**Computed minimum optical phonon frequency and Fermi velocity for crystals of space group P4mm**

For 9 crystals of space group P4mm, the table gives the minimum optical phonon frequency and Fermi velocity, all calculated in VASP at the PBE level.

| crystal | min. optical phonon at Γ (cm⁻¹) | mean Fermi velocity (×10⁵ m/s) |
|---|---|---|
| TiFe2Pd | 143.46 | 2.468 |
| Hf2CdAg | 81.93 | 5.303 |
| AlNiCuW | 131.56 | 4.350 |
| TiTaCuRu | 108.30 | 2.773 |
| FeNiPtMo | 109.51 | 3.156 |
| MnFe2Co | 192.07 | 2.293 |
| AlGaCoRu | 155.33 | 3.551 |
| NiPtRu2 | 104.88 | 3.673 |
| NiPtSiGe | 79.04 | 5.911 |

NiPtSiGe comes out on top for Fermi velocity with 5.911 ×10⁵ m/s, while MnFe2Co sits at the bottom with 2.293 ×10⁵ m/s. In most cases, the crystals with a higher Fermi velocity show a lower minimum optical phonon frequency. AlNiCuW doesn't follow this tendency: its Fermi velocity is higher than that of TiTaCuRu (4.350 ×10⁵ m/s against 2.773 ×10⁵ m/s), yet its minimum optical phonon frequency is higher (131.56 cm⁻¹ against 108.30 cm⁻¹).

Some of these crystals exist only on paper, and calculations of this kind can't say whether all of them can be made.